The table lists the volume per atom and density of 15 crystals that contain zinc, calculated with PET-OMat-S in UPET 0.3.1. The mean atomic mass is not a result of the calculations. It follows from the formula.

\begin{tabular}{lrrrr}
\hline
crystal & structure & mean atomic mass (u) & volume per atom (Å³) & density (g/cm³) \\
\hline
Li3Zn & Fm-3m & 22 & 16.3 & 2.19 \\
TiZnCu2Se2S2 & C2 & 58 & 20.8 & 4.62 \\
Zn4Se3S & R3m & 66 & 22.7 & 4.84 \\
ZnAlGaO4 & R3m & 32 & 10.7 & 5.02 \\
Zn3SeS2 & P-3m1 & 57 & 17.6 & 5.35 \\
ZnCoPb2S4 & P4/mmm & 83 & 25.6 & 5.41 \\
SrZn2N2 & P-3m1 & 49 & 13.9 & 5.91 \\
Zn2TeSe & R-3m & 84 & 21.7 & 6.45 \\
TiZn3 & Cu3Au type & 61 & 15.1 & 6.73 \\
Zn3Ge & I4/mmm & 67 & 16.4 & 6.82 \\
ZnAu2SnSe4 & I-42m & 112 & 27.0 & 6.87 \\
Zn2CdPb & F-43m & 113 & 22.4 & 8.34 \\
ZrZnNi4 & F-43m & 65 & 12.9 & 8.39 \\
ZnNiAuRh & F-43m & 106 & 14.1 & 12.51 \\
LaZn2Pt3 & Cmmm & 142 & 18.5 & 12.78 \\
\hline
\end{tabular}

LaZn2Pt3 has the highest density in the table (12.78 g/cm³), and Li3Zn has the lowest density (2.19 g/cm³). Crystals with a higher density tend to have a higher mean atomic mass as well. The trend does not hold for SrZn2N2 compared with Zn4Se3S. With a density of 5.91 g/cm³ against 4.84 g/cm³, SrZn2N2 still has the lower mean atomic mass, 49 u against 66 u. Zn4Se3S has the heavier atoms but is the less dense of the two, because they take up more room: 22.7 Å³ per atom against 13.9 Å³ for SrZn2N2. ZrZnNi4 and Zn2TeSe also depart from the trend. The density of ZrZnNi4 is higher, 8.39 g/cm³ compared with 6.45 g/cm³, but its mean atomic mass of 65 u is lower than the 84 u of Zn2TeSe. Zn2TeSe is less dense than ZrZnNi4 although its atoms are heavier, since each atom occupies more volume, 21.7 Å³ against 12.9 Å³.